## Calculated effective hole mass, band gap and formation energy of crystals of space group P4/mbm

For 8 crystals of space group P4/mbm, the effective hole mass, band gap and formation energy were calculated in VASP 6.6.1 with PBEsol. The results are tabulated here.

```
crystal    hole mass (mₑ)  band gap (eV)  formation energy (eV/atom)
Cs2BrF              1.025          3.986                     -2.2279
Sr2GaSbO6           1.338          0.820                     -2.3324
ZrTiPb2O6           0.565          1.375                     -2.4724
Cs2IF               0.735          3.163                     -2.1205
GaTlTeSe            0.435          0.406                     -0.4235
Cs2ClF              1.284          4.774                     -2.2839
CsPbI3              0.189          1.324                     -1.1815
CsGeI3              0.035          0.304                     -1.0169
```

Of all entries, Sr2GaSbO6 shows the largest effective hole mass (1.338 mₑ) and CsGeI3 the smallest effective hole mass (0.035 mₑ). A higher formation energy mostly goes with a smaller effective hole mass in this table. One case against the trend: for Cs2BrF the formation energy is -2.2279 eV/atom and the effective hole mass is 1.025 mₑ, for ZrTiPb2O6 the formation energy is -2.4724 eV/atom and the effective hole mass is 0.565 mₑ. The higher formation energy here comes with the larger effective hole mass.